Density and mean nearest-neighbour distance across crystals of space group P3m1 that contain phosphorus

For 10 crystals of space group P3m1 that contain phosphorus, we calculated the density and mean nearest-neighbour distance. The calculations used PBEsol and were carried out in Quantum ESPRESSO 7.5. The mean atomic mass needs no simulation. Each formula determines it.

```
crystal     density (g/cm³)  mean atomic mass (u)  mean nearest-neighbour distance (Å)
In2SbP                5.322                  95.6                               2.6222
In3SbP2               5.181                  88.0                               2.5850
GaIn5As3P3            5.137                  80.1                               2.5413
Ga2InAs2P             5.111                  72.5                               2.4383
IrPbAsP               8.841                 126.3                               2.4147
Al3AsP2               2.841                  36.3                               2.3808
AlGa5SbP5             4.219                  54.4                               2.3795
AlGa3AsP3             4.032                  50.5                               2.3720
ScBP2                 3.125                  29.4                               2.1115
GaB2P3                3.611                  30.7                               2.0170
```

As a rule, the mean atomic mass is higher where the mean nearest-neighbour distance is larger. In3SbP2 and IrPbAsP break the pattern. The mean nearest-neighbour distance of In3SbP2, 2.5850 Å, is larger than the 2.4147 Å of IrPbAsP. Even so, its mean atomic mass is lower: 88.0 u against 126.3 u. Ga2InAs2P and IrPbAsP have nearly the same mean nearest-neighbour distance, 2.4383 Å and 2.4147 Å. Their mean atomic mass differs clearly, 72.5 u against 126.3 u. In2SbP has the largest mean nearest-neighbour distance in the table. The smallest belongs to GaB2P3.